## Crystals of space group Pmm2 that contain silicon: density, Poisson's ratio and Young's modulus

This table lists the density, Poisson's ratio and Young's modulus of 11 crystals of space group Pmm2 that contain silicon, calculated with PET-OMAD-S in UPET 0.3.1.

<table>
<tr><th>crystal</th><th>density (g/cm³)</th><th>Poisson's ratio</th><th>Young's modulus (GPa)</th></tr>
<tr><td>Si5Sn3</td><td>4.15</td><td>0.30</td><td>75.4</td></tr>
<tr><td>Si3Ge4Pb</td><td>5.17</td><td>0.28</td><td>83.4</td></tr>
<tr><td>ZrNbSiGe</td><td>6.88</td><td>0.35</td><td>117.1</td></tr>
<tr><td>Si11Ge</td><td>2.61</td><td>0.26</td><td>124.6</td></tr>
<tr><td>Ta2SiGe</td><td>11.96</td><td>0.37</td><td>135.9</td></tr>
<tr><td>TiTa2WSi4</td><td>9.75</td><td>0.37</td><td>147.5</td></tr>
<tr><td>Ti2TaMoSi4</td><td>6.87</td><td>0.34</td><td>161.2</td></tr>
<tr><td>TiTa2VSi4</td><td>8.13</td><td>0.34</td><td>162.0</td></tr>
<tr><td>VWSi2</td><td>8.79</td><td>0.36</td><td>163.8</td></tr>
<tr><td>ZrTa3Si4</td><td>9.57</td><td>0.32</td><td>177.2</td></tr>
<tr><td>Ti3VSi8</td><td>4.26</td><td>0.22</td><td>233.8</td></tr>
</table>

Separating the 5 crystals that contain tantalum from the others gives mean values of the Poisson's ratio of 0.35 and 0.29, respectively. In general, a higher Poisson's ratio is accompanied by a higher density, with some exceptions. One case that departs from this is ZrNbSiGe, whose Poisson's ratio of 0.35 exceeds the 0.32 of ZrTa3Si4, while its density of 6.88 g/cm³ is lower than the 9.57 g/cm³ of ZrTa3Si4.